Each row is one of 6 crystals that contain tin. The columns give the volume per atom and Fermi velocity. These were calculated in SIESTA 5.4.2 with revPBE.

```
crystal,structure,volume per atom (Å³),mean Fermi velocity (×10⁵ m/s)
Zn2SnPb,Pm,23.7,10.948
Ni2AuSn,Heusler,15.0,6.032
NiSn,R-3m,17.5,4.633
SiSn,rock salt,23.4,12.755
IrSn2,fluorite,22.5,7.195
SiSn,NiAs type,23.7,9.153
```

The volume per atom and the Fermi velocity tend to rise together. A larger volume per atom mostly goes with a higher Fermi velocity. Compare SiSn (NiAs type) and SiSn (rock salt). SiSn (NiAs type) has a larger volume per atom, 23.7 Å³ against 23.4 Å³. Yet its Fermi velocity is lower, 9.153 ×10⁵ m/s against 12.755 ×10⁵ m/s.